Listed below are 13 point defects in crystals that contain thallium together with their change in volume per atom and distance to the site's neighbours, as calculated with PBE using the unnamed code.

\begin{tabular}{lrrrr}
\hline
crystal & crystal structure & defect & change in volume (\%) & mean distance to neighbours (Å) \\
\hline
LiInTl2F6 & Fm-3m & Ge-doped, cell of 40 atoms & 0.230 & 1.84 \\
InTlP2S7 & C2 & 16.7\% Ge & 0.175 & 2.25 \\
InTlP2 & Cm & Cd-doped, −2\% biaxial strain in the (11-20) plane, cell of 36 atoms & -0.125 & 2.56 \\
AlTlAsP & R3m & Cd-doped, cell of 32 atoms & -1.139 & 2.56 \\
Tl3AsSe3 & R3m & Ge-doped, cell of 28 atoms & -1.577 & 2.59 \\
Mn2GaTlCo4 & R-3m & Fe-doped, cell of 32 atoms & 0.052 & 2.72 \\
Y3ZnTlP4 & P-43m & Mg-doped, cell of 36 atoms & -2.439 & 2.79 \\
In3TlBi3Sb & Amm2 & 8.33\% Zn & -1.157 & 2.96 \\
Li3TlTe3 & Pm-3m & Pb-doped, cell of 56 atoms & 0.427 & 3.04 \\
La3Ga2In3Tl & P3 & Cd-doped, cell of 27 atoms & 1.003 & 3.24 \\
TlBiTe2 & R-3m & Zn-doped, cell of 28 atoms & -2.916 & 3.26 \\
TlI & I4/mmm & Cd-doped, +1\% biaxial strain in the (001) plane, cell of 32 atoms & -0.701 & 3.45 \\
Tl & hcp & In-doped, −1\% biaxial strain in the (0001) plane, cell of 36 atoms & -0.097 & 3.51 \\
\hline
\end{tabular}

No clear trend connects the change in volume per atom with the distance to the site's neighbours among these crystals. Among these crystals, In-doped Tl has the largest distance to the site's neighbours, at 3.51 Å, and Ge-doped LiInTl2F6 the smallest, at 1.84 Å.